The outward shift of the neighbours and maximum shift of a host atom of 8 point defects in crystals that contain antimony were computed at the PBE+D3 level with CP2K. The table below gives the results.

| crystal | crystal structure | defect | mean outward shift of neighbours (Å) | max. shift of a host atom (Å) |
|---|---|---|---|---|
| B2SbAs | P-4m2 | As vacancy, cell of 31 atoms | 0.208 | 0.2 |
| BiSbTe3 | – | Sb vacancy, sheet, cell of 19 atoms | 0.204 | 0.9 |
| Sb2Te2S | P1 | Sb-on-S antisite (site 1 of 3), cell of 30 atoms | −0.031 | 0.2 |
| InSb3Te6 | R3m | Sb vacancy (site 3 of 3), cell of 29 atoms | −0.033 | 0.2 |
| Sb2Te3 | R-3m | Te vacancy (3-fold site), +2% biaxial strain in the (0001) plane, cell of 34 atoms | −0.073 | 0.1 |
| Sb2TeSe2 | R3m | Se vacancy (3-fold site), +3% biaxial strain in the (0001) plane, cell of 34 atoms | −0.073 | 0.1 |
| CaSb2 | Cmcm | Ca vacancy, cell of 29 atoms | −0.104 | 0.2 |
| GaSb | zinc blende | Sb vacancy, cell of 31 atoms | −0.705 | 0.7 |

The largest outward shift of the neighbours in the table belonged to the As vacancy in B2SbAs (0.208 Å), the smallest to the Sb vacancy in GaSb (−0.705 Å). Sorting by the maximum shift of a host atom did not bring the outward shift of the neighbours into any clear order here.